# Density of states near the Fermi level, density and Fermi velocity of crystals of space group I4/mmm

For 9 crystals of space group I4/mmm, the density of states near the Fermi level, density and Fermi velocity below were calculated with r2SCAN using VASP.

| crystal | DOS within 0.2 eV of the Fermi level (states/eV per atom) | density (g/cm³) | mean Fermi velocity (×10⁵ m/s) |
|---|---|---|---|
| KN2 | 0.63 | 2.039 | 3.3 |
| Fe2Ni | 0.69 | 8.261 | 4.2 |
| Pd | 1.43 | 11.699 | 4.3 |
| TaPd2 | 0.43 | 13.756 | 4.7 |
| NbPd3 | 0.45 | 11.110 | 4.8 |
| SrN2 | 0.50 | 4.207 | 5.2 |
| BaN2 | 0.57 | 4.973 | 5.3 |
| CaN2 | 0.44 | 2.959 | 5.6 |
| NaGa2 | 0.25 | 4.606 | 10.2 |

NaGa2 has the highest Fermi velocity in the table (10.2 ×10⁵ m/s), KN2 the lowest Fermi velocity (3.3 ×10⁵ m/s). A higher density of states near the Fermi level tends to go with a lower Fermi velocity. Against this, BaN2 has a higher density of states near the Fermi level than TaPd2 (0.57 states/eV per atom against 0.43 states/eV per atom) but a higher Fermi velocity (5.3 ×10⁵ m/s against 4.7 ×10⁵ m/s). Down the group, the Fermi velocity changes without a steady direction: CaN2 5.6 ×10⁵ m/s, SrN2 5.2 ×10⁵ m/s, BaN2 5.3 ×10⁵ m/s.